# Density of states near the Fermi level and maximum zone-centre phonon frequency without LO shift of crystals that contain vanadium

We report density of states near the Fermi level and maximum zone-centre phonon frequency without LO shift of 12 crystals that contain vanadium, all computed with r2SCAN using the unnamed plane-wave code.

| crystal | DOS within 0.2 eV of the Fermi level (states/eV per atom) | max. phonon at Γ, no LO shift (cm⁻¹) |
|---|---|---|
| VPb2O4 (I4/mmm) | 0.23 | 526 |
| Sr2VO4 (I4/mmm) | 0.28 | 568 |
| V2Zn5Al (C222) | 0.35 | 294 |
| Ti2VC2N (I4mm) | 0.42 | 678 |
| VSi2 (Fddd) | 0.42 | 484 |
| TaNb2VC4 (I-4m2) | 0.43 | 673 |
| VCo (CsCl type) | 0.50 | 236 |
| HfVSi2 (Pmmm) | 0.63 | 395 |
| VCu (CsCl type) | 0.77 | 201 |
| VS2 (rutile) | 0.81 | 426 |
| VPt (CsCl type) | 1.24 | 160 |
| V2Ni (antifluorite) | 1.78 | 236 |

Maximum zone-centre phonon frequency without LO shift and density of states near the Fermi level tend to move in opposite directions across the table. Compared with VPb2O4, Ti2VC2N has a higher maximum zone-centre phonon frequency without LO shift, 678 cm⁻¹ against 526 cm⁻¹, but a higher density of states near the Fermi level, 0.42 states/eV per atom against 0.23 states/eV per atom. The density of states near the Fermi level is highest for V2Ni, at 1.78 states/eV per atom, and lowest for VPb2O4, at 0.23 states/eV per atom.